Calculated formation energies for crystals that contain arsenic

For 10 crystals that contain arsenic, formation energies were calculated with PBEsol using VASP. The results are tabulated below. The mean atomic mass is derived from the formula rather than computed.

| crystal | structure | mean atomic mass (u) | formation energy (eV/atom) |
|---|---|---|---|
| EuMnCoAs2 | I-4m2 | 83.1 | -0.694 |
| Mg2CdAs2 | P-4m2 | 62.2 | -0.360 |
| AlGa4SbAs2P2 | Cm | 63.9 | -0.305 |
| AlGaIn2As4 | Amm2 | 78.3 | -0.268 |
| AlGa2In3As6 | C222 | 80.0 | -0.257 |
| GaInAs2 | Cm | 83.6 | -0.240 |
| Mg4Ag4SbAs3 | P-43m | 72.9 | -0.230 |
| In4SbAs3 | Amm2 | 100.7 | -0.145 |
| MgGeSbAs | Ama2 | 73.4 | -0.059 |
| Al3B2Sb2As3 | R3m | 57.1 | 0.077 |

The mean atomic mass varies without clear regard to the formation energy. The formation energy ranges from -0.694 eV/atom for EuMnCoAs2 to 0.077 eV/atom for Al3B2Sb2As3. Separating the 5 crystals that contain antimony gives a mean formation energy of -0.132 eV/atom for them and -0.364 eV/atom for the rest.